# Calculated maximum shift of a host atom, defect formation energy and outward shift of the neighbours of point defects in crystals that contain oxygen

We consider 7 point defects in crystals that contain oxygen. Their maximum shift of a host atom, defect formation energy and outward shift of the neighbours were calculated at the PBE level with SIESTA and are listed in the table.

| crystal | crystal structure | defect | max. shift of a host atom (Å) | defect formation energy (eV) | mean outward shift of neighbours (Å) |
|---|---|---|---|---|---|
| LiH2BrO | Cmcm | Li vacancy (2-fold site), cell of 39 atoms | 0.25 | 4.65 | 0.2 |
| TiIrO4 | Cmmm | Ti-on-Ir antisite, cell of 24 atoms | 0.06 | -6.76 | 0.0 |
| TiSn3O8 | Cmmm | Sn vacancy (site 1 of 2), cell of 23 atoms | 0.59 | 10.08 | 0.2 |
| Li2CuO2 | Immm | Cu vacancy, cell of 24 atoms | 0.34 | 1.51 | 0.2 |
| ReW2O9 | Cmmm | O vacancy (site 3 of 4), cell of 23 atoms | 0.20 | 4.13 | 0.1 |
| LiTi2O4 | spinel | Ti vacancy, cell of 27 atoms | 0.27 | 3.19 | 0.2 |
| W3MoO12 | P4 | W vacancy (site 3 of 3), cell of 31 atoms | 1.78 | 16.49 | -0.4 |

The largest maximum shift of a host atom in the table belongs to the W vacancy in W3MoO12 (1.78 Å), and the smallest to the Ti-on-Ir antisite in TiIrO4 (0.06 Å). As a rule, though not without exceptions, the crystals with the higher defect formation energies also show the larger maximum shifts of a host atom. The Li vacancy in LiH2BrO runs against this trend. Its defect formation energy is higher than that of the Cu vacancy in Li2CuO2 (4.65 eV against 1.51 eV), yet its maximum shift of a host atom is smaller (0.25 Å against 0.34 Å).

All defects considered here are neutral. Their energies refer to atoms exchanged with the pure elements.